We calculated the band gap and surface energy relative to the bulk and H2 of 9 films with (001) faces with PBEsol in GPAW and give the results in the table.

| crystal | crystal structure | film | band gap (eV) | surface energy against bulk and H2 (J/m²) |
|---|---|---|---|---|
| SiSn(001) | Pmma | 12.1 Å, H-capped | 0.265 | 0.81 |
| SiGe(001) | C2/m | 13.4 Å, H-capped | 0.872 | 0.38 |
| GeSn(001) | Pmma | 12.3 Å, H-capped | 0.000 | 0.78 |
| Ge3Sn(001) | C2/m | 7.2 Å, H-capped | 0.989 | 0.62 |
| SiGe2(001) | C2/c | 12.9 Å, H-capped | 0.767 | 0.25 |
| Sn(001) | diamond | 11.4 Å, H-capped | 0.517 | 0.63 |
| Si(001) | diamond | 21.8 Å, H-capped | 0.687 | 0.49 |
| Si3Sn(001) | Pmma | 11.4 Å, H-capped | 0.000 | 0.69 |
| Ge(001) | diamond | 5.8 Å, H-capped | 1.842 | 0.60 |

Sorting by surface energy relative to the bulk and H2 roughly sorts by band gap as well, but in the opposite direction. This does not hold for Ge(001) against SiGe2(001). With 0.60 J/m² its surface energy relative to the bulk and H2 is higher than the 0.25 J/m² of SiGe2(001), but its band gap is larger: 1.842 eV compared with 0.767 eV. Split by whether they contain tin, the crystals give mean surface energies relative to the bulk and H2 of 0.71 J/m² (the 5 that do) and 0.43 J/m² (the rest). No crystal here has a surface energy relative to the bulk and H2 above that of SiSn(001), which is 0.81 J/m², and none has one below that of SiGe2(001), which is 0.25 J/m².